**Films with (010) faces: electron affinity and minimum direct gap**

Below, 9 films with (010) faces are listed together with their electron affinity and minimum direct gap. All values were computed in VASP 6.6.1 with PW91. Prior to these calculations, all structures were relaxed with PBE.

| crystal | crystal structure | film | electron affinity (eV) | minimum direct gap (eV) |
|---|---|---|---|---|
| Ag2O3(010) | Fdd2 | 9.7 Å | 6.5 | 0.32 |
| CuBiTeSe(010) | Pmc2_1 | 4.4 Å | 3.8 | 0.82 |
| GeSe2(010) | Fdd2 | 16.1 Å | 4.7 | 1.04 |
| Al3SbAs2(010) | Imm2 | 18.8 Å | 4.3 | 1.14 |
| ZnAs(010) | Pbca | 3.7 Å | 3.7 | 1.36 |
| Mg2ZnSi3N6(010) | Cm | 9.2 Å | 3.4 | 1.38 |
| Ta2O5(010) | Cmmm | 13.1 Å | 4.7 | 1.92 |
| Ba2LaNbO6(010) | C2/m | 12.3 Å | 2.6 | 2.45 |
| MgHf2O5(010) | Cmcm | 10.3 Å | 3.6 | 3.55 |

- The largest electron affinity in the table belongs to Ag2O3(010) (6.5 eV), the smallest electron affinity to Ba2LaNbO6(010) (2.6 eV).
- A larger electron affinity is, for most entries, accompanied by a smaller minimum direct gap.
- Ta2O5(010) and CuBiTeSe(010) run counter to this tendency. With 4.7 eV, Ta2O5(010) has a larger electron affinity than CuBiTeSe(010) with 3.8 eV, but a larger minimum direct gap: 1.92 eV compared with 0.82 eV.